## On the bulk modulus, elastic constant C33 and Poisson's ratio of crystals of space group R3

In this section we turn to 10 crystals of space group R3, whose bulk modulus, elastic constant C33 and Poisson's ratio were calculated with PBEsol using the unnamed code and are set out in the table below.

```
crystal        bulk modulus (GPa)  C33 (GPa)  Poisson's ratio
Sr2CaGa3Si3H3                56.7       66.7           0.1857
Ga7As6P                      71.5      147.2           0.2420
NaZr2BiO6                   114.9      162.5           0.2723
Co4SiGe3                    196.6      341.0           0.2908
LuAl2GaO6                   197.8      293.4           0.2974
Ru4Si3Sn                    208.4      342.0           0.2996
Ru4Si3C                     227.7      411.1           0.3005
Y3AlO6                      153.2      179.2           0.3007
ZnIn2SnO6                   158.8      206.6           0.3386
La4Y2O9                     128.1      142.7           0.3599
```

A tendency can be seen between the two properties, in that a higher elastic constant C33 usually comes with a higher bulk modulus. Compare Ga7As6P and La4Y2O9. Although the elastic constant C33 of Ga7As6P is higher (147.2 GPa against 142.7 GPa), its bulk modulus (71.5 GPa) is lower than the 128.1 GPa of La4Y2O9. Averaged over the 3 crystals that contain gallium, the bulk modulus comes to 108.7 GPa, compared with 169.7 GPa for the remainder.